The table lists the density and mean nearest-neighbour distance of 13 crystals of space group I-4m2, calculated with PET-MAD-S 1.6 in UPET 0.3.1. Mean atomic mass is determined by the formula and was not calculated.

| crystal | density (g/cm³) | mean nearest-neighbour distance (Å) | mean atomic mass (u) |
|---|---|---|---|
| Al3Ga2Sb5 | 4.699 | 2.6688 | 82.9 |
| SrZnCuGe2 | 6.284 | 2.6779 | 72.4 |
| In5SbAs2P2 | 5.287 | 2.6218 | 90.8 |
| Hf3W2C5 | 11.032 | 2.0799 | 96.3 |
| Ga2CuAsS2 | 4.709 | 2.3376 | 57.0 |
| Al3Ga2P5 | 3.053 | 2.3655 | 37.5 |
| Hf2Si3Ge5 | 5.525 | 2.4654 | 80.4 |
| Mg3Be2Se4S | 3.365 | 2.3897 | 43.9 |
| LaV2InO8 | 4.893 | 1.8112 | 40.3 |
| Al4GaP5 | 2.697 | 2.3683 | 33.3 |
| Al3Ga2As5 | 4.316 | 2.4563 | 59.5 |
| Zr2HfTiN4 | 8.422 | 2.2215 | 58.1 |
| Ga5As2P3 | 4.625 | 2.3874 | 59.1 |

The highest density in the table belongs to Hf3W2C5 (11.032 g/cm³), the lowest to Al4GaP5 (2.697 g/cm³). A higher mean atomic mass generally goes with a higher density. An exception is Al3Ga2Sb5. With a higher mean atomic mass than Zr2HfTiN4 (82.9 u and 58.1 u), it has the lower density (4.699 g/cm³ and 8.422 g/cm³). With a volume per atom of 29.303 Å³ against 11.456 Å³ for Zr2HfTiN4, Al3Ga2Sb5 is the less dense of the two. Its heavier atoms do not offset this. Density is the ratio of mean atomic mass to volume per atom. Averaged over the 3 crystals that contain hafnium, the density is 8.326 g/cm³. The remaining crystals average 4.393 g/cm³.